The table below lists the minimum direct gap and formation energy of 9 crystals of space group C2/m that contain sulfur, which I calculated with PBEsol in the unnamed code.

```
crystal     minimum direct gap (eV)  formation energy (eV/atom)
Pb5SeS4                        0.19                      -0.556
Pb3Se2S                        0.19                      -0.543
Cd4PbS5                        1.45                      -0.564
YS2                            1.98                      -1.822
PbSbS2Br                       1.29                      -0.551
Ca5SeS4                        2.54                      -2.186
Pb8Te4Se3S                     0.40                      -0.450
Sr2Sb2S3O2                     1.09                      -1.597
CdPb5S6                        0.72                      -0.551
```

If I average the minimum direct gap over the 6 crystals that contain lead, I get 0.71 eV. For the rest the mean is 1.87 eV. On the whole, crystals with a larger minimum direct gap have a lower formation energy, though the rule is not strict. I would point to PbSbS2Br and Pb5SeS4 as a case that goes against this. Although PbSbS2Br has the larger minimum direct gap (1.29 eV, compared with 0.19 eV), its formation energy (-0.551 eV/atom) is higher than that of Pb5SeS4 (-0.556 eV/atom).